The values in the table are not measured but calculated: defect formation energy and outward shift of the neighbours for 7 silicon vacancies, obtained with SevenNet-0 in SevenNet.

```
crystal,crystal structure,defect,defect formation energy (eV),mean outward shift of neighbours (Å)
Si,Ia-3,"Si vacancy, cell of 31 atoms",1.15,-0.4
SiGe,Imm2,"Si vacancy (site 3 of 5), cell of 31 atoms",1.93,-0.2
SiGe7,Amm2,"Si vacancy, cell of 31 atoms",1.12,-0.3
Nb3WSi8,Immm,"Si vacancy (site 1 of 3), cell of 35 atoms",1.34,0.0
SiGe3,R-3m,"Si vacancy, cell of 71 atoms",1.60,-0.3
ZrHfSi2O8,I-4m2,"Si vacancy (site 1 of 2), cell of 35 atoms",14.35,0.1
HfCo2Si2,I4/mmm,"Si vacancy, −1.5% biaxial strain in the (001) plane, cell of 24 atoms",2.75,-0.2
```

As a rule, the outward shift of the neighbours and the defect formation energy rise together here, although the rule need not hold for every pair. Check the Si vacancy in Nb3WSi8 and the Si vacancy in SiGe for yourself. The Si vacancy in Nb3WSi8 has the larger outward shift of the neighbours (0.0 Å, against -0.2 Å for the Si vacancy in SiGe), yet its defect formation energy (1.34 eV) is lower than that of the Si vacancy in SiGe (1.93 eV). The highest defect formation energy in the table is that of the Si vacancy in ZrHfSi2O8, at 14.35 eV. At the other end stands the Si vacancy in SiGe7, with 1.12 eV.